**A table of density and effective electron mass for crystals that contain sulfur**

For this table we took 8 crystals that contain sulfur and ran rev-vdW-DF2 calculations in VASP to get their density and effective electron mass. Mean atomic mass was taken straight from the formula rather than from the calculations.

\begin{tabular}{lrrrr}
\hline
crystal & structure & density (g/cm³) & mean atomic mass (u) & electron mass (mₑ) \\
\hline
Zn3SnS4 & Pm & 3.814 & 55 & 0.51 \\
GaInS3 & Cmc2\_1 & 4.138 & 56 & 0.19 \\
PtSn2S6 & C2/m & 5.354 & 69 & 0.44 \\
BePbS2 & P-6m2 & 4.852 & 70 & 0.77 \\
In2GeBi2S7 & P-3m1 & 5.549 & 79 & 0.28 \\
Sn4TeSeS2 & Pm & 5.647 & 93 & 0.22 \\
LuSBr & Pmmn & 5.776 & 96 & 0.60 \\
WSeS & P-3m1 & 8.493 & 98 & 0.53 \\
\hline
\end{tabular}

There was a rough trend: a higher mean atomic mass tended to come with a higher density. One exception was BePbS2 against PtSn2S6. BePbS2 had the higher mean atomic mass (70 u against 69 u), yet its density was lower, 4.852 g/cm³ against 5.354 g/cm³. Although BePbS2 had the heavier atoms, it was the less dense of the two. Its volume per atom was 24.0 Å³, while that of PtSn2S6 was 21.5 Å³, and that accounted for the difference. The highest density in the table belonged to WSeS (8.493 g/cm³), and the lowest density belonged to Zn3SnS4 (3.814 g/cm³).